## Minimum direct gaps of crystals of space group P4mm that contain oxygen

We calculated the minimum direct gaps for 9 crystals of space group P4mm that contain oxygen, using TPSS in VASP 6.6.1, and collected the results in the table that follows. The crystal structures were relaxed beforehand with PBEsol, and these calculations start from those structures. The mean atomic mass is just the formula worked out, not something the calculations produce. Some of these crystals exist only on paper, and calculations of this kind don't show whether all of them can be made.

```
crystal     minimum direct gap (eV)  mean atomic mass (u)
Ta3VO10                         0.3                  53.8
Ta3NbO10                        1.4                  56.8
Ta3SbO10                        1.8                  58.9
ZrTiPb2O6                       2.1                  64.9
Ba3ZrTi2O9                      2.1                  49.5
TiSnPb2O6                       2.1                  67.7
SnPbO3                          2.5                  74.8
PbZrO3                          2.7                  69.3
HfTiPb2O6                       2.8                  73.7
```

If you run down the column, HfTiPb2O6 has the largest minimum direct gap at 2.8 eV, and Ta3VO10 has the smallest at 0.3 eV. Looking across the table, a larger minimum direct gap tends to come with a higher mean atomic mass. The tendency does not hold for every pair. Ba3ZrTi2O9 has the larger minimum direct gap (2.1 eV against 1.4 eV for Ta3NbO10), yet its mean atomic mass of 49.5 u is lower than that of Ta3NbO10, at 56.8 u. The 3 crystals that contain tantalum have a mean minimum direct gap of 1.2 eV, while the others average 2.4 eV.